## Formation energy and density in a set of crystals that contain gallium

This table gathers calculated formation energy and density for 14 crystals that contain gallium. The calculations were done in the unnamed plane-wave code with PBEsol.

| crystal | structure | formation energy (eV/atom) | density (g/cm³) |
|---|---|---|---|
| AlGa2InSb4 | Pc | −0.088 | 5.29 |
| Ga7InAs8 | Pm | −0.285 | 5.36 |
| Ga2InB2Sb5 | R3m | 0.290 | 5.85 |
| Al3Ga2InAs6 | Cm | −0.337 | 4.60 |
| AlGaSbN | P3m1 | −0.127 | 5.38 |
| Ga2HgSn | Cm | 0.030 | 8.71 |
| GaCu | P3m1 | 0.042 | 7.99 |
| Al2Ga4Sb2PN3 | Pm | −0.215 | 4.94 |
| Al3Ga2SbAs4 | R3m | −0.320 | 4.46 |
| Y2AlGaPt8 | Cmmm | −0.923 | 14.68 |
| Ga4PN3 | P3m1 | −0.348 | 5.50 |
| GaIn2AsP2 | Imm2 | −0.252 | 4.95 |
| AlGaInAs3 | C222_1 | −0.300 | 4.94 |
| MgGa3Pt | I4mm | −0.415 | 8.12 |

The density spans from 4.46 g/cm³ for Al3Ga2SbAs4 to 14.68 g/cm³ for Y2AlGaPt8. We see no clear link between the density and the formation energy among these crystals. Averaged over the 5 crystals that contain arsenic, the density is 4.86 g/cm³. For the rest it is 7.38 g/cm³.